Table of degree of spin polarisation near the Fermi level and net spin moment per atom for crystals of four elements

The degree of spin polarisation near the Fermi level and net spin moment per atom of 17 crystals of four elements were calculated with PBEsol in VASP and are tabulated below. The calculations use structures relaxed earlier with PBE. Unlike the other quantities, the mean atomic mass is taken from the formula rather than calculated.

| crystal | structure | degree of spin polarisation (%) | mean atomic mass (u) | net moment per atom (μB) |
|---|---|---|---|---|
| TiTa2CrN4 | P3m1 | 7 | 65 | 0.21 |
| MnFePd5Pt | Pmmm | 11 | 105 | 1.09 |
| Ta2CrRuN4 | P3m1 | 12 | 71 | 0.20 |
| La2TiVO6 | P4/mmm | 23 | 47 | 0.14 |
| MnCoPdPt | Pmmm | 34 | 104 | 1.50 |
| MnAlNiSi | F-43m | 37 | 42 | 0.08 |
| MnFeNi5Pt | Pmmm | 40 | 75 | 1.22 |
| TaV2MoS6 | R3 | 47 | 57 | 0.31 |
| MnCo2RuSn2 | P-3m1 | 48 | 85 | 0.87 |
| FeCo2NiB2 | Cm | 49 | 42 | 0.67 |
| MnAlCoSn | F-43m | 49 | 65 | 1.07 |
| Fe2Co2Ni3Pt | P4mm | 52 | 75 | 1.40 |
| MnFeCoPd | Amm2 | 63 | 69 | 2.18 |
| FeCoNi3Pt3 | P-4m2 | 68 | 110 | 1.04 |
| CoAgPdPt | Pmmm | 73 | 117 | 0.67 |
| KHf2TiO6 | Fm-3m | 97 | 54 | 0.10 |
| NaLiMn2S4 | Pm | 100 | 34 | 1.00 |

No consistent connection between degree of spin polarisation near the Fermi level and net spin moment per atom appears in the table. The highest degree of spin polarisation near the Fermi level, 100 %, belongs to NaLiMn2S4, the lowest, 7 %, to TiTa2CrN4.